Calculated volume per atom and density of crystals that contain copper

The table below lists the volume per atom and density of 12 crystals that contain copper. I calculated all values with PBE in VASP.

| crystal | volume per atom (Å³) | density (g/cm³) |
|---|---|---|
| CuWN2 (P-6m2) | 12.69 | 9.0 |
| TlCuI3 (cubic perovskite) | 34.12 | 6.3 |
| CuBiH3 (cubic perovskite) | 14.54 | 6.3 |
| CuI3 (Pm-3n) | 30.90 | 6.0 |
| Al7Cu (P-43m) | 25.68 | 2.0 |
| Cu3O2 (P-6m2) | 11.20 | 6.6 |
| CuO (WC type) | 9.69 | 6.8 |
| NbCu2 (cubic Laves) | 13.93 | 8.7 |
| AlCu6 (Fm-3m) | 13.52 | 7.2 |
| La4ZnCu (F-43m) | 31.08 | 6.1 |
| CuW (CsCl type) | 14.03 | 14.6 |
| CsCu2 (fluorite) | 43.16 | 3.3 |

- The volume per atom ranges from 9.69 Å³ for CuO up to 43.16 Å³ for CsCu2.
- On the whole, volume per atom falls as density rises in this table, though not in every case.
- There are exceptions, such as CuW and Cu3O2: CuW has the higher density (14.6 g/cm³ against 6.6 g/cm³), yet its volume per atom is larger (14.03 Å³ against 11.20 Å³).
- The atoms of CuW have a mean mass of 124 u, while those of Cu3O2 have 45 u. This is why CuW ends up denser than Cu3O2 despite its larger volume per atom: density is mean atomic mass divided by volume per atom.